# Calculated shear modulus and birefringence of crystals that contain nitrogen

Here we have 11 crystals that contain nitrogen. For each one the table gives the shear modulus and birefringence. These are calculated values, from PBE runs in VASP.

```
crystal    structure  shear modulus (GPa)  birefringence, extraordinary less ordinary index
ScAl2InN4        I-4                   72                                           -0.0575
ScGaN2          P3m1                   58                                           -0.0507
GaAlN2           R3m                  111                                           -0.0022
Sc3InN4        Pm-3m                  130                                            0.0000
Si3N4          I-43d                  149                                            0.0000
Zr5SiN8        F-43m                   79                                            0.0000
Ge3N4          I-43d                  100                                            0.0000
AlBN2          P-4m2                  178                                            0.0046
ScAlInN3        P3m1                  115                                            0.0104
GaAlN2          R-3m                  163                                            0.0157
Al5GaN6         P31m                  118                                            0.0462
```

For AlBN2 the shear modulus is 178 GPa. No crystal in the table goes above that. For ScGaN2 it is 58 GPa, and none goes below. A rough rule holds in this set. A higher birefringence tends to come with a higher shear modulus. Treat it as a tendency only. Not every pair follows the trend. For ScAlInN3 the birefringence is 0.0104 and the shear modulus is 115 GPa. For Si3N4 they are 0.0000 and 149 GPa. So ScAlInN3 has the higher birefringence, but its shear modulus is lower. In this table, 4 crystals contain scandium. Their mean shear modulus is 94 GPa. The remaining crystals average 128 GPa.